The table lists the mean nearest-neighbour distance and formation energy of 11 crystals that contain tellurium, calculated with PBE in Quantum ESPRESSO.

| crystal | structure | mean nearest-neighbour distance (Å) | formation energy (eV/atom) |
|---|---|---|---|
| AsTe | zinc blende | 2.873 | 0.40 |
| InGe4BiSb2Te10 | Pm | 2.827 | -0.09 |
| Cs2Zn3TeN2 | P6/mmm | 2.502 | -0.17 |
| HgPb2TeS2 | I4mm | 2.819 | -0.22 |
| NaLiMn2Te4 | Pm | 2.725 | -0.32 |
| TiCrTe2 | P-3m1 | 2.825 | -0.35 |
| Zn4Te3Se | P-43m | 2.580 | -0.50 |
| Zn5Te2S3 | R3m | 2.417 | -0.62 |
| Mg2Cd2Te3Se | R3m | 2.751 | -0.71 |
| MgCd2TeSe2 | P3m1 | 2.671 | -0.71 |
| LaTe | rock salt | 3.242 | -1.59 |

The highest formation energy in the table is found for AsTe (0.40 eV/atom), the lowest for LaTe (-1.59 eV/atom). From these values, no systematic dependence of the formation energy on the mean nearest-neighbour distance can be identified.